Point defects in crystals that contain titanium: defect formation energy, density of states near the Fermi level and maximum shift of a host atom

Below are the defect formation energy, density of states near the Fermi level and maximum shift of a host atom of 13 point defects in crystals that contain titanium, each calculated with r2SCAN using VASP.

<table>
<tr><th>crystal</th><th>crystal structure</th><th>defect</th><th>defect formation energy (eV)</th><th>DOS within 0.4 eV of the Fermi level (states/eV per atom)</th><th>max. shift of a host atom (Å)</th></tr>
<tr><td>Hf2TiCN2</td><td>P-3m1</td><td>N-on-C antisite, cell of 24 atoms</td><td>-1.727</td><td>0.33</td><td>0.02</td></tr>
<tr><td>TiTaWN3</td><td>P3m1</td><td>N vacancy (next to 3 Ta and 3 W), cell of 23 atoms</td><td>4.016</td><td>0.46</td><td>0.04</td></tr>
<tr><td>HfTi2C3</td><td>P-3m1</td><td>O interstitial, cell of 25 atoms</td><td>1.307</td><td>0.15</td><td>0.23</td></tr>
<tr><td>HfTiC2</td><td>P4/mmm</td><td>Ti-on-Hf antisite, cell of 32 atoms</td><td>0.237</td><td>0.13</td><td>0.04</td></tr>
<tr><td>ZrTiNO</td><td>R3m</td><td>Ti-on-Zr antisite, cell of 28 atoms</td><td>0.018</td><td>0.41</td><td>0.09</td></tr>
<tr><td>TiPt7Si8</td><td>Pm</td><td>Ti-on-Pt antisite (site 3 of 7), cell of 32 atoms</td><td>0.369</td><td>0.33</td><td>0.13</td></tr>
<tr><td>Hf2TiC3</td><td>P-3m1</td><td>Ti-on-Hf antisite, cell of 24 atoms</td><td>0.467</td><td>0.13</td><td>0.04</td></tr>
<tr><td>Zr2TiN3</td><td>P2/m</td><td>Ti vacancy, cell of 23 atoms</td><td>2.452</td><td>0.31</td><td>0.16</td></tr>
<tr><td>Ti4NbN5</td><td>C2/m</td><td>B interstitial, cell of 31 atoms</td><td>4.681</td><td>0.37</td><td>0.51</td></tr>
<tr><td>Ti2TaNbRu4</td><td>R-3m</td><td>Ti-on-Nb antisite, cell of 32 atoms</td><td>-1.349</td><td>0.97</td><td>0.03</td></tr>
<tr><td>TiTaNbAl9</td><td>Fmm2</td><td>Al vacancy (next to 8 Al, 1 Nb, 2 Ta and 1 Ti), cell of 35 atoms</td><td>2.450</td><td>0.35</td><td>0.06</td></tr>
<tr><td>ZrTiCN</td><td>R3m</td><td>N-on-C antisite, cell of 28 atoms</td><td>-1.867</td><td>0.30</td><td>0.03</td></tr>
<tr><td>ZrTi2N3</td><td>I4/mmm</td><td>Ti-on-Zr antisite, cell of 30 atoms</td><td>-0.102</td><td>0.41</td><td>0.06</td></tr>
</table>

As a rule, the defect formation energy is higher where the maximum shift of a host atom is larger, with some exceptions. I note an exception in the Ti-on-Pt antisite in TiPt7Si8 and the N vacancy in TiTaWN3. The maximum shift of a host atom is 0.13 Å for the Ti-on-Pt antisite in TiPt7Si8 and 0.04 Å for the N vacancy in TiTaWN3, and the defect formation energy is 0.369 eV and 4.016 eV, so the defect formation energy of the Ti-on-Pt antisite in TiPt7Si8 is lower. Neutral defects only. The energies assume atoms are exchanged with the pure elements.